Table of Grüneisen parameter and mean nearest-neighbour distance: crystals that contain hafnium

Listed below are 11 crystals that contain hafnium with their Grüneisen parameter and mean nearest-neighbour distance. All values were calculated with PBEsol, using VASP 6.6.1.

\begin{tabular}{lrr}
\hline
crystal & Grüneisen parameter at 300 K & mean nearest-neighbour distance (Å) \\
\hline
HfTa3C4 (Pm-3m) & 1.84 & 2.24 \\
Mg2HfB6 (R-3m) & 1.32 & 2.00 \\
ScHfN2 (P4/mmm) & 1.68 & 2.23 \\
HfTi3H8 (I4/mmm) & 1.18 & 1.92 \\
HfCd (P4/nmm) & 1.75 & 3.04 \\
Zr3HfC4 (Pm-3m) & 1.59 & 2.33 \\
HfTi3N4 (Pm-3m) & 1.83 & 2.15 \\
HfTi3 (Cu3Au type) & 1.21 & 2.93 \\
Hf2Cd (I4/mmm) & 1.40 & 3.03 \\
HfB (rock salt) & 1.30 & 2.40 \\
ZrHf3C4 (Pm-3m) & 1.60 & 2.31 \\
\hline
\end{tabular}

In this set, the Grüneisen parameter does not follow the mean nearest-neighbour distance in any clear way. HfCd (3.04 Å) and Hf2Cd (3.03 Å) are close in mean nearest-neighbour distance, yet their Grüneisen parameter values, 1.75 and 1.40, differ clearly.